This table contains calculated outward shift of the neighbours, defect formation energy and maximum atomic spin moment for 8 point defects in crystals that contain nickel. Method: r2SCAN+rVV10. Code: unnamed code.

```
crystal  crystal structure                                      defect  mean outward shift of neighbours (Å)  defect formation energy (eV)  max. spin moment of an atom (μB)
KNiF3     cubic perovskite                Ni vacancy, cell of 39 atoms                                   0.2                          4.67                              1.68
ScNiSb        half-Heusler                Sb vacancy, cell of 47 atoms                                   0.1                          5.54                              0.05
NiWO4                 P2/c                Ni vacancy, cell of 23 atoms                                   0.1                          4.86                              1.43
MnNiHO3             Cmc2_1                Ni vacancy, cell of 23 atoms                                   0.1                          2.57                              3.27
NiO2                 P-3m1                Ni vacancy, cell of 26 atoms                                   0.1                          7.54                              0.56
CaNi3O4              Pm-3n                Ca vacancy, cell of 31 atoms                                   0.0                          6.72                              0.30
Mg6NiO8              Fm-3m         Ni-on-Mg antisite, cell of 30 atoms                                   0.0                          3.64                              1.67
MnZnNi6             P4/mmm  Ni vacancy (site 2 of 2), cell of 31 atoms                                   0.0                          1.83                              3.64
```

The table shows a broad inverse relation between defect formation energy and maximum atomic spin moment: a higher defect formation energy usually accompanies a smaller maximum atomic spin moment. An exception is the Ni vacancy in NiO2: its defect formation energy is higher than that of the Sb vacancy in ScNiSb (7.54 eV against 5.54 eV), yet its maximum atomic spin moment is larger (0.56 μB against 0.05 μB). The maximum atomic spin moment ranges from 0.05 μB for the Sb vacancy in ScNiSb to 3.64 μB for the Ni vacancy in MnZnNi6.

Each defect is neutral, and its energy counts the exchanged atoms against the pure elements.